### The change in volume per atom and distance to the site's neighbours of point defects in crystals that contain silicon

The table below lists the change in volume per atom and distance to the site's neighbours of 18 point defects in crystals that contain silicon, all of which I calculated with PBEsol in Quantum ESPRESSO 7.5.

```
crystal      crystal structure                                                             defect  change in volume (%)  mean distance to neighbours (Å)
ZrSiO4                  I4_1/a                                          V-doped, cell of 24 atoms                -3.279                           2.1081
Si2SnN4                 P2_1/m                                          B-doped, cell of 28 atoms                -2.373                           1.6224
Si2Ge                     P3m1                                                            12.5% P                -1.343                           2.3090
NiSi2                 fluorite                                                           6.25% Co                -0.532                           2.3079
Si4GeC5                   P3m1                                         Al-doped, cell of 40 atoms                 0.016                           1.9712
Si3Ge5                     R3m                                         Mn-doped, cell of 32 atoms                 0.245                           2.3937
Ti5NiPd2Si8                 Pm                                                             20% Ta                 0.605                           2.6174
SrSi2                   P4_332                                         Ge-doped, cell of 24 atoms                 0.608                           2.4438
HfSi2                     Cmcm                                                             25% Zr                 0.618                           2.7763
HfPdSi                    Pnma                                         Ag-doped, cell of 24 atoms                 0.731                           2.8380
Si5C                     I-4m2                                          B-doped, cell of 30 atoms                 0.994                           2.1118
CoSi2                 fluorite                                         Mn-doped, cell of 24 atoms                 1.067                           2.3271
Co4Si3Ge                    R3                                                           6.25% Pt                 1.995                           2.6138
SiGeO4                    Cmmm  Ga-doped, +1% biaxial strain in the (001) plane, cell of 24 atoms                 1.995                           1.9405
SiGe                      Amm2                  25% Sb, +1.5% biaxial strain in the (10-10) plane                 4.404                           2.6061
Ni2SiO4                 spinel                                         Sb-doped, cell of 28 atoms                 5.475                           2.0029
WSi4C5                     R3m                                                              20% P                 6.981                           2.3508
Si3GeO8                    R-3                                         Sb-doped, cell of 24 atoms                 7.896                           2.1051
```

The distance to the site's neighbours and the change in volume per atom do not seem to be related in any clear way here. The distance to the site's neighbours ranges from 1.6224 Å for B-doped Si2SnN4 to 2.8380 Å for Ag-doped HfPdSi. I split the table into the 4 crystals that contain oxygen and the rest. The first group has a mean distance to the site's neighbours of 2.0391 Å, the second one of 2.3778 Å.